**Calculated density of states near the Fermi level and net spin moment per atom for crystals of space group Cmmm**

The density of states near the Fermi level and net spin moment per atom shown here for 10 crystals of space group Cmmm come from PBE calculations run in VASP. All calculations start from structures relaxed with PBEsol.

\begin{tabular}{lrr}
\hline
crystal & DOS within 0.2 eV of the Fermi level (states/eV per atom) & net moment per atom (μB) \\
\hline
FeCuH4 & 0.43 & 0.288 \\
VSeO & 0.43 & 0.339 \\
NbCrS4 & 0.48 & 0.428 \\
NbCrTe4 & 0.67 & 0.441 \\
NbCrSe4 & 0.52 & 0.448 \\
ZrHfCo4Ni4 & 1.00 & 0.603 \\
Mn4Zn5Ni & 0.58 & 1.072 \\
Fe2Ni2O & 0.68 & 1.496 \\
Fe2NiPt & 0.62 & 1.591 \\
Fe7Pt & 0.62 & 2.318 \\
\hline
\end{tabular}

As a rule, a higher density of states near the Fermi level goes with a larger net spin moment per atom in this table, though not in every case. Compared with Fe7Pt, ZrHfCo4Ni4 has the higher density of states near the Fermi level (1.00 states/eV per atom against 0.62 states/eV per atom), yet its net spin moment per atom, at 0.603 μB against 2.318 μB, is smaller. Net spin moment per atom follows no single direction along NbCrS4 0.428 μB, NbCrSe4 0.448 μB, NbCrTe4 0.441 μB, where one element moves down its group. Of the crystals in the table, 4 contain iron. Their mean net spin moment per atom is 1.423 μB, while the remaining ones average 0.555 μB.